For 8 crystals that contain silicon, the band gaps were calculated with AM05 using VASP 6.6.1. The results are collected in the following table. The atomic positions and cell parameters were fixed at the result of a preceding relaxation with PBE. Mean atomic masses are included for reference. They follow from the formula and are not outputs of the calculations. The band gaps obtained with AM05 tend to be smaller than those found by measurement.

| crystal | mean atomic mass (u) | band gap (eV) |
|---|---|---|
| Ru2MoSi4Ge2 (Cm) | 61.74 | 0.00 |
| HgSiN2 (P3m1) | 64.17 | 0.00 |
| PtSi (Pnma) | 111.58 | 0.00 |
| MgZnSi2O6 (R3) | 24.18 | 4.34 |
| Si2GeS6 (C222) | 35.68 | 1.26 |
| Si3Ge8Pb3 (Cm) | 91.92 | 0.00 |
| SiGeO4 (P2_1/c) | 27.45 | 2.68 |
| SiSn3O8 (Pmmm) | 42.68 | 0.82 |

For the 3 crystals that contain oxygen, the band gap averages 2.61 eV. The corresponding figure for the other crystals is 0.25 eV. A higher mean atomic mass mostly goes together with a smaller band gap in this table.